We ran PBEsol calculations in GPAW for 10 crystals that contain niobium. The table shows the resulting formation energy and density of states near the Fermi level.

<table>
<tr><th>crystal</th><th>structure</th><th>formation energy (eV/atom)</th><th>DOS within 0.2 eV of the Fermi level (states/eV per atom)</th></tr>
<tr><td>NbNF</td><td>Cmmm</td><td>-1.528</td><td>0.52</td></tr>
<tr><td>NbSiP</td><td>P4/nmm</td><td>-0.784</td><td>0.22</td></tr>
<tr><td>Hf2TiNbSi4</td><td>Pmmm</td><td>-0.508</td><td>0.52</td></tr>
<tr><td>TaNbMoC3</td><td>Imm2</td><td>-0.417</td><td>0.41</td></tr>
<tr><td>NbW3CN3</td><td>Cm</td><td>-0.177</td><td>0.50</td></tr>
<tr><td>TaNbMo2</td><td>Heusler</td><td>-0.159</td><td>0.59</td></tr>
<tr><td>TaNbW2Mo2</td><td>Amm2</td><td>-0.075</td><td>0.48</td></tr>
<tr><td>NbMo</td><td>P2/m</td><td>-0.072</td><td>0.61</td></tr>
<tr><td>NbRu</td><td>WC type</td><td>0.040</td><td>1.18</td></tr>
<tr><td>ScNbMo2</td><td>P2/m</td><td>0.093</td><td>1.00</td></tr>
</table>

A higher density of states near the Fermi level tends to go with a higher formation energy. NbNF and TaNbMoC3 break the trend. With 0.52 states/eV per atom, the density of states near the Fermi level of NbNF is higher than the 0.41 states/eV per atom of TaNbMoC3. The formation energy of NbNF is lower, though: -1.528 eV/atom against -0.417 eV/atom. The highest density of states near the Fermi level is found for NbRu (1.18 states/eV per atom), the lowest density of states near the Fermi level for NbSiP (0.22 states/eV per atom).